# Results for crystals of space group Immm: maximum atomic spin moment, formation energy and volume per atom

The table below lists the maximum atomic spin moment, formation energy and volume per atom I have calculated so far for 7 crystals of space group Immm, using PBE in VASP 6.6.1. The mean atomic mass column is taken from the formulas and not from any of the runs.

| crystal | max. spin moment of an atom (μB) | formation energy (eV/atom) | volume per atom (Å³) | mean atomic mass (u) |
|---|---|---|---|---|
| Co2Ir | 1.2 | 0.03 | 12.0 | 103 |
| Lu3Ga8Co3 | 0.0 | -0.47 | 16.8 | 90 |
| Lu3Ga8Fe3 | 2.3 | -0.42 | 16.9 | 89 |
| Y6GaNi2 | 0.0 | -0.37 | 24.8 | 80 |
| Ba2CaCr10Cd | 3.0 | 0.65 | 21.4 | 68 |
| Ba2SrNi6P6 | 0.0 | -0.80 | 17.9 | 60 |
| ZrMn6Al6 | 1.7 | -0.27 | 14.0 | 45 |

I find the highest formation energy for Ba2CaCr10Cd, at 0.65 eV/atom, and the lowest formation energy for Ba2SrNi6P6, at -0.80 eV/atom. I see a general tendency for a higher formation energy to go with a larger maximum atomic spin moment. I note an exception in Co2Ir compared with Lu3Ga8Fe3: its formation energy is higher (0.03 eV/atom versus -0.42 eV/atom), while its maximum atomic spin moment is smaller (1.2 μB versus 2.3 μB).